The table listed the formation energy and elastic constant C44 of 12 crystals of space group P-3m1, calculated with PBEsol in Quantum ESPRESSO.

```
crystal     formation energy (eV/atom)  C44 (GPa)
SrCd2Sb2                         -0.50       11.4
BaPb2S3                          -1.07       44.2
SrAg2Se2                         -0.86       10.6
Y2InN3                           -1.22       80.6
SrAg2S2                          -0.92       23.2
ScAlCu2O4                        -2.21       26.7
CaZn2P2                          -0.72       38.3
SrCa2As2                         -1.18       32.4
NaLi2LaSb2                       -0.84       35.8
Pb6SeS5                          -0.56       50.7
ScInCu2O4                        -1.80       18.5
CdPb2S3                          -0.55       34.3
```

Sorting the crystals by elastic constant C44 left their values of formation energy without any clear pattern. No crystal in the table exceeded Y2InN3 in elastic constant C44, which came to 80.6 GPa, and none fell below SrAg2Se2, at 10.6 GPa. A mean elastic constant C44 of 19.4 GPa was found for the 4 crystals that contain strontium, compared with 41.1 GPa for the remainder.